Densities of states near the Fermi level across crystals of space group P6_3/mmc that contain carbon

I ran 10 crystals of space group P6_3/mmc that contain carbon through VASP 6.6.1 at the LDA level. The table gives their densities of states near the Fermi level. All crystal structures come from an earlier relaxation with PBEsol. The mean atomic mass only depends on the formula. It isn't one of the calculated values.

| crystal | DOS within 0.2 eV of the Fermi level (states/eV per atom) | mean atomic mass (u) |
|---|---|---|
| TaV2C2 | 0.775 | 61.4 |
| Cr2AlC | 0.817 | 35.7 |
| TaAl2C2 | 0.247 | 51.8 |
| TaW2C2 | 0.518 | 114.5 |
| Ti2AlC | 0.339 | 33.7 |
| V2AlC | 0.555 | 35.2 |
| Ti2TaC2 | 0.642 | 60.1 |
| Nb2AlC | 0.399 | 56.2 |
| Zr2TaC2 | 0.433 | 77.5 |
| Zr2AlC | 0.338 | 55.4 |

I see no clear link between density of states near the Fermi level and mean atomic mass in this table. The highest density of states near the Fermi level in the table belongs to Cr2AlC (0.817 states/eV per atom). The lowest belongs to TaAl2C2 (0.247 states/eV per atom).